Each of the 21 point defects in crystals that contain nitrogen in this table comes with its distance to the site's neighbours, change in volume per atom and density of states near the Fermi level, as calculated with PBEsol in Quantum ESPRESSO 7.5.

```
crystal     crystal structure                                        defect  mean distance to neighbours (Å)  change in volume (%)  DOS within 0.4 eV of the Fermi level (states/eV per atom)
Zr4HfN5                I4/mmm                                        25% Ti                            2.219                -3.573                                                       0.36
TaNb7N8                  Pmm2                                       7.14% V                            2.151                -1.140                                                       0.22
HfTa2NbN4               P-6m2                    Ti-doped, cell of 32 atoms                            2.199                -1.055                                                       0.26
Zr2HfN3                 P-6m2                                       16.7% W                            2.207                -0.968                                                       0.28
CrMo3CN3                 P3m1                     O-doped, cell of 32 atoms                            2.207                 0.014                                                       0.48
W4Mo3N7                 P-6m2                                      11.1% Nb                            2.199                 0.323                                                       0.51
Nb3Mo3N4                 P4mm                                       12.5% C                            2.162                 0.575                                                       0.38
Ti2NbN3                  Immm  10% W, −2% biaxial strain in the (010) plane                            2.136                 0.625                                                       0.38
Ti2AlN               P6_3/mmc                     C-doped, cell of 32 atoms                            2.076                 0.670                                                       0.44
Ti3InN4                 Pm-3m                     O-doped, cell of 32 atoms                            2.338                 0.712                                                       0.39
RuMo7N8                 P-3m1                                      14.3% Nb                            2.237                 0.959                                                       0.47
TiVCN                     R3m                    Nb-doped, cell of 28 atoms                            2.143                 1.166                                                       0.43
Ga3AsN2                  P3m1                     O-doped, cell of 24 atoms                            2.093                 1.400                                                       0.17
ZrHfN2                 P4/nmm                    Cl-doped, cell of 32 atoms                            2.491                 3.024                                                       0.34
Hf5C2N3                  R-3m                     S-doped, cell of 30 atoms                            2.476                 3.043                                                       0.24
Zr4Nb2C3N3              P-3m1                                       16.7% P                            2.620                 3.297                                                       0.32
ZrHf5N6                  P2/m                    As-doped, cell of 24 atoms                            2.480                 5.606                                                       0.30
MoN                    P6_3mc                                       12.5% S                            2.327                 5.693                                                       0.44
Nb3CrMoN5                P3m1                                         20% S                            2.471                 7.931                                                       0.56
Ta3Mo3N4                 P4mm                                         25% P                            2.597                10.931                                                       0.44
NbN                   WC type                                         25% S                            2.349                10.969                                                       0.26
```

Nb3CrMoN5 with 20% S has the highest density of states near the Fermi level in the table, at 0.56 states/eV per atom, and O-doped Ga3AsN2 the lowest, at 0.17 states/eV per atom. There is no clear trend linking change in volume per atom and density of states near the Fermi level among these crystals. A similar change in volume per atom does not guarantee a similar density of states near the Fermi level. Ta3Mo3N4 with 25% P and NbN with 25% S are close in change in volume per atom (10.931 % and 10.969 %) yet differ clearly in density of states near the Fermi level (0.44 states/eV per atom and 0.26 states/eV per atom). Split the table in two. The 7 crystals that contain molybdenum average 0.47 states/eV per atom in density of states near the Fermi level, the others 0.31 states/eV per atom.